### Crystals that contain selenium: mean nearest-neighbour distance, elastic constant C33, Poisson's ratio and density

Calculated values of mean nearest-neighbour distance, elastic constant C33, Poisson's ratio and density for 15 crystals that contain selenium are collected in the table. The calculations used PET-MAD-S 1.6 in UPET 0.3.1.

```
crystal             mean nearest-neighbour distance (Å)  C33 (GPa)  Poisson's ratio  density (g/cm³)
MgCuSe2 (P-6m2)                                   2.531     129.39            0.388             4.63
Zn4CdSeS4 (R3m)                                   2.364     126.80            0.320             4.53
ZnGeSe2 (R-3m)                                    2.707     115.32            0.296             5.98
Zn4Te2SeS (P3m1)                                  2.473     109.40            0.286             5.26
Ca2CdSe2F2 (P-4m2)                                2.482      97.47            0.286             4.60
GaCuSeS (P-4)                                     2.333      95.83            0.307             5.02
Li2MoGeSe6 (R-3)                                  2.527      92.76            0.316             5.39
ZrZnCu2Se4 (I-42m)                                2.443      76.32            0.407             5.41
Pb5SeS4 (R-3m)                                    3.003      75.12            0.292             7.56
Cu2AgSbSe4 (I-42m)                                2.458      70.79            0.379             5.77
Mg2Cd2Te3Se (R3m)                                 2.729      65.02            0.347             4.67
Na2Ag2TeSe (P4mm)                                 2.912      55.86            0.316             5.46
MgHgSe2 (P-4m2)                                   2.606      54.92            0.349             5.68
MgZnSnSe4 (I-4)                                   2.492      49.43            0.266             4.57
WSe3 (P4/nmm)                                     2.336      12.77            0.295             5.41
```

Comparing the density with the Poisson's ratio row by row gives no clear pattern.